### Calculated minimum direct gap and electron affinity of films that contain aluminium

The table lists the minimum direct gap and electron affinity of 14 films that contain aluminium, calculated with r2SCAN in the unnamed code.

```
crystal               crystal structure                    film  minimum direct gap (eV)  electron affinity (eV)
AlGa2InSb4(11-20)                   R3m                   6.6 Å                     0.61                     4.6
Al5GaN6(10-10)                        –  9 Å, Al at the surface                     3.35                     2.6
Al5As3P2(11-20)                     R3m                   8.0 Å                     1.81                     4.2
AlCu2BS4(100)                       I-4                   7.6 Å                     1.67                     4.2
ScAlN2(010)                      Pna2_1                   3.4 Å                     2.49                     2.0
Al3In3Sb2AsP3(10-10)               P31m                   6.3 Å                     1.20                     4.5
AlInP2(11-20)                       R3m                   8.0 Å                     1.97                     4.0
AlAs(10-10)                    wurtzite                  13.9 Å                     2.08                     3.7
AlBN2(010)                       Pmc2_1                  10.1 Å                     2.64                     2.8
Al2Ga3SbP4(11-20)                   R3m                   5.9 Å                     0.44                     4.9
ScAl2InO6(001)                   P2_1/c                  10.3 Å                     2.41                     4.6
AlGaInP3(010)                      Imm2                   9.9 Å                     1.69                     4.3
Al2Ga3InSb6(010)                     Cm                  13.1 Å                     1.02                     4.0
Al2In2S5O(100)                       C2                   9.1 Å                     1.34                     4.5
```

The largest minimum direct gap belongs to Al5GaN6(10-10), at 3.35 eV, and the smallest minimum direct gap to Al2Ga3SbP4(11-20), at 0.44 eV. Crystals with a larger minimum direct gap mostly have a smaller electron affinity. ScAl2InO6(001) breaks this tendency: its minimum direct gap is larger than that of Al2Ga3InSb6(010) (2.41 eV against 1.02 eV), yet its electron affinity is larger (4.6 eV against 4.0 eV). The 3 crystals that contain nitrogen have a mean minimum direct gap of 2.83 eV, the others one of 1.48 eV.